Calculated minimum optical phonon frequency, maximum zone-centre phonon frequency without LO shift and volume per atom of crystals of three elements

For this numerical experiment the minimum optical phonon frequency, maximum zone-centre phonon frequency without LO shift and volume per atom of 17 crystals of three elements were calculated with HSE06, using the unnamed plane-wave code, and the results are collected in the following table.

| crystal | structure | min. optical phonon at Γ (cm⁻¹) | max. phonon at Γ, no LO shift (cm⁻¹) | volume per atom (Å³) |
|---|---|---|---|---|
| MgSn2Bi2 | R-3m | 47.1 | 157.2 | 29.89 |
| NbAl5Co4 | P4/mmm | 102.5 | 446.7 | 12.14 |
| Ta3MoN4 | P-6m2 | 161.0 | 640.0 | 10.47 |
| Pt2WMo | P4/mmm | 92.6 | 227.1 | 15.05 |
| CrCo2Ge | Heusler | 220.6 | 285.4 | 11.50 |
| ScTaO4 | Cmc2_1 | 39.8 | 987.9 | 12.67 |
| MgSnO3 | R-3 | 160.1 | 650.8 | 11.25 |
| HfTi2N | Cmmm | 147.8 | 654.8 | 14.76 |
| CaMoO4 | I4_1/a | 114.5 | 926.8 | 13.11 |
| Ga3PN2 | Cmc2_1 | 116.3 | 628.6 | 13.86 |
| Nb2PtSi2 | Immm | 109.7 | 518.3 | 15.14 |
| GaCuSe2 | I-42d | 63.9 | 247.7 | 22.16 |
| Mg5ZnTe6 | P-31m | 49.7 | 294.5 | 25.73 |
| Ga2PN | P4/mmm | -262.9 | 385.4 | 13.25 |
| NbVMo2 | P4/mmm | 199.2 | 289.3 | 15.30 |
| SrAuGe3 | I4mm | 73.0 | 221.7 | 21.68 |
| CoPtO2 | R-3m | 170.2 | 776.0 | 10.16 |

The volume per atom of MgSn2Bi2, 29.89 Å³, is the largest in the set, whereas that of CoPtO2, 10.16 Å³, is the smallest. The maximum zone-centre phonon frequency without LO shift and the volume per atom broadly move in opposite directions, so that crystals whose maximum zone-centre phonon frequency without LO shift is higher usually have a smaller volume per atom. Not all crystals follow the trend, as HfTi2N and CrCo2Ge show. The maximum zone-centre phonon frequency without LO shift is higher for HfTi2N (654.8 cm⁻¹ versus 285.4 cm⁻¹), but the volume per atom of HfTi2N, 14.76 Å³, is larger than that of CrCo2Ge, 11.50 Å³. For the phonon frequencies tabulated below, a negative sign marks an imaginary frequency. Such a frequency signals that the structure, in the form used for the calculation, is not stable.